**Calculated density and volume per atom of crystals that contain antimony**

For 8 crystals that contain antimony, we calculated the density and volume per atom with PBE, using VASP, and the results are collected in the table below. The mean atomic mass listed here is fixed by the formula and is therefore not an outcome of the calculations.

| crystal | density (g/cm³) | volume per atom (Å³) | mean atomic mass (u) |
|---|---|---|---|
| Ge3Sb2 (R-3m) | 6.414 | 23.9 | 92 |
| BiSb2O2 (P4/mbm) | 6.393 | 25.2 | 97 |
| Sb3Se2 (R-3m) | 6.083 | 28.6 | 105 |
| Cu2Sb3 (P6/mmm) | 5.788 | 28.2 | 98 |
| Sb2O3 (Fd-3m) | 5.122 | 18.9 | 58 |
| EuMg2Sb2 (P-3m1) | 4.983 | 29.6 | 89 |
| Ca2Sb3 (R-3c) | 4.209 | 35.1 | 89 |
| Na3Sb2 (R-3m) | 3.542 | 29.3 | 62 |

In general, the density is lower where the volume per atom is larger, although the trend is not strict. Compare BiSb2O2 with Sb2O3. The volume per atom is larger for BiSb2O2 (25.2 Å³ against 18.9 Å³), but the density of BiSb2O2 is higher (6.393 g/cm³ against 5.122 g/cm³). Density is the mean atomic mass divided by the volume per atom, so BiSb2O2 can be denser than Sb2O3 while taking up more room per atom. Its atoms average 97 u, compared with 58 u for Sb2O3. The volume per atom of EuMg2Sb2 (29.6 Å³) is close to that of Na3Sb2 (29.3 Å³), whereas their density is clearly different (4.983 g/cm³ and 3.542 g/cm³). The density ranges from 3.542 g/cm³ for Na3Sb2 up to 6.414 g/cm³ for Ge3Sb2.

PBE usually gives volumes slightly larger than measured ones, and so densities that are slightly too low.